Computed distance to the site's neighbours, change in volume per atom and density of states near the Fermi level of point defects in crystals that contain lanthanum

The table below lists the distance to the site's neighbours, change in volume per atom and density of states near the Fermi level of 9 point defects in crystals that contain lanthanum. All values were calculated with PBEsol in the unnamed code.

```
crystal    crystal structure                                             defect  mean distance to neighbours (Å)  change in volume (%)  DOS within 0.4 eV of the Fermi level (states/eV per atom)
La                       hcp  2.78% Y, +0.8% biaxial strain in the (0001) plane                             3.66                 −0.03                                                       1.72
LaHg                  P4/mmm    6.25% Cd, +3% biaxial strain in the (001) plane                             3.56                  0.33                                                       1.14
LaAg2                   Imma                         Cd-doped, cell of 24 atoms                             3.14                  0.58                                                       0.79
La3Pd3As4              I-43d                                           16.7% Zn                             2.78                  0.03                                                       0.64
La2Al3In                Pmm2                                           4.17% Zn                             2.68                 −0.05                                                       0.58
LaNi5                 P6/mmm                         Pd-doped, cell of 36 atoms                             2.54                  1.09                                                       1.07
LaAlNi4                P-6m2                         Sn-doped, cell of 36 atoms                             2.52                  1.57                                                       0.67
LaPd2Sb2              P4/nmm                                           12.5% Ge                             2.48                 −1.69                                                       0.44
LaCuO3                  R-3c                                           12.5% Cd                             2.14                  2.98                                                       0.26
```

The values of the distance to the site's neighbours span the interval between 2.14 Å, found for LaCuO3 with 12.5% Cd, and 3.66 Å, found for La with 2.78% Y. In general, the density of states near the Fermi level tends to be higher where the distance to the site's neighbours is larger.

La3Pd3As4 with 16.7% Zn and Pd-doped LaNi5 do not follow the tendency. The distance to the site's neighbours is 2.78 Å for La3Pd3As4 with 16.7% Zn and 2.54 Å for Pd-doped LaNi5, so larger for La3Pd3As4 with 16.7% Zn, while the density of states near the Fermi level of La3Pd3As4 with 16.7% Zn (0.64 states/eV per atom) is lower than that of Pd-doped LaNi5 (1.07 states/eV per atom). Another exception concerns La2Al3In with 4.17% Zn, whose distance to the site's neighbours of 2.68 Å is larger than the 2.52 Å of Sn-doped LaAlNi4, while its density of states near the Fermi level of 0.58 states/eV per atom is nonetheless lower than the 0.67 states/eV per atom of Sn-doped LaAlNi4.